## Band gap and electron affinity for films with (0001) faces

For each of 6 films with (0001) faces, the file records the band gap and electron affinity as calculated with WC using SIESTA 5.4.2. The calculations use structures previously relaxed with a different method, PBE.

| crystal | crystal structure | film | band gap (eV) | electron affinity (eV) |
|---|---|---|---|---|
| GaInO3(0001) | R-3 | 9.5 Å | 1.67 | 4.638 |
| ZnSnO3(0001) | R-3 | 4.8 Å | 2.52 | 4.076 |
| Ge3N4(0001) | P6_3/m | 6.2 Å | 0.94 | 5.163 |
| Si3N4(0001) | P6_3/m | 5.9 Å | 2.20 | 3.883 |
| AlGaO3(0001) | R-3 | 4.5 Å | 2.82 | 3.186 |
| Rb3As(0001) | P6_3/mmc | 5.4 Å | 0.28 | 0.598 |

Of the crystals listed, Rb3As(0001) has the smallest electron affinity (0.598 eV) and Ge3N4(0001) the largest (5.163 eV). Within this table, electron affinity and band gap show no clear relationship.